For this report I calculated the defect formation energy and outward shift of the neighbours of 10 point defects in crystals that contain boron with MACE-MPA-0, using MACE, and the results are collected in the table.

```
crystal	crystal structure	defect	defect formation energy (eV)	mean outward shift of neighbours (Å)
MgScB4	Pmmm	Sc-on-Mg antisite, cell of 24 atoms	-2.1	0.0
AlBN2	P-4m2	Al-on-B antisite, cell of 32 atoms	-0.9	0.2
Fe2WB3	Amm2	B vacancy (site 2 of 4), cell of 35 atoms	0.8	-0.1
AlGa3B2P6	Pm	P-on-Ga antisite (site 3 of 3), cell of 24 atoms	1.1	0.0
Ta3B4	Immm	B vacancy (3-fold site), cell of 34 atoms	1.3	0.0
B3SbAsP	P3m1	B vacancy (next to 1 As and 3 P), cell of 23 atoms	1.5	0.0
GaBSbAs	R3m	As vacancy, cell of 27 atoms	1.7	0.4
ZrTaB4	P6/mmm	Ta vacancy, cell of 23 atoms	3.4	0.0
RhB	NiAs type	Rh-on-B antisite, cell of 32 atoms	4.6	0.2
GaBO3	R-3c	O vacancy, cell of 39 atoms	6.2	0.0
```

I could not find any clear relation between the outward shift of the neighbours and the defect formation energy in this table.